For 8 films with (110) faces that contain nitrogen, the table reports the density of states near the Fermi level, mean nearest-neighbour distance and surface energy. All entries come from PBE calculations that we run in Quantum ESPRESSO 7.5.

| crystal | crystal structure | film | DOS within 0.2 eV of the Fermi level (states/eV per atom) | mean nearest-neighbour distance (Å) | surface energy (J/m²) |
|---|---|---|---|---|---|
| ZrInCN(110) | P4/mmm | 7.0 Å | 0.292 | 2.24 | 0.90 |
| Zr2CN(110) | P4/mmm | 9.3 Å | 0.206 | 2.24 | 1.41 |
| Zr2HfCN2(110) | I4mm | 6.9 Å | 0.227 | 2.23 | 1.44 |
| HfN(110) | rock salt | 9.6 Å | 0.417 | 2.21 | 2.58 |
| Hf3TiC2N2(110) | P4mm | 4.5 Å | 0.357 | 2.15 | 1.61 |
| TiNbCN(110) | P4/mmm | 4.4 Å | 0.430 | 2.09 | 1.42 |
| HfTi2CN2(110) | I4/mmm | 8.9 Å | 0.313 | 2.09 | 1.18 |
| HfTi3N4(110) | P4/mmm | 4.3 Å | 0.566 | 2.08 | 1.32 |

HfTi3N4(110) has the highest density of states near the Fermi level in the table (0.566 states/eV per atom), and Zr2CN(110) has the lowest density of states near the Fermi level (0.206 states/eV per atom). A larger mean nearest-neighbour distance mostly goes with a lower density of states near the Fermi level in this set.

Compared with HfTi2CN2(110), HfN(110) has a larger mean nearest-neighbour distance (2.21 Å against 2.09 Å), yet a higher density of states near the Fermi level (0.417 states/eV per atom against 0.313 states/eV per atom), contrary to the trend. The 3 crystals that contain zirconium have a mean density of states near the Fermi level of 0.242 states/eV per atom, and the remaining ones a mean density of states near the Fermi level of 0.417 states/eV per atom.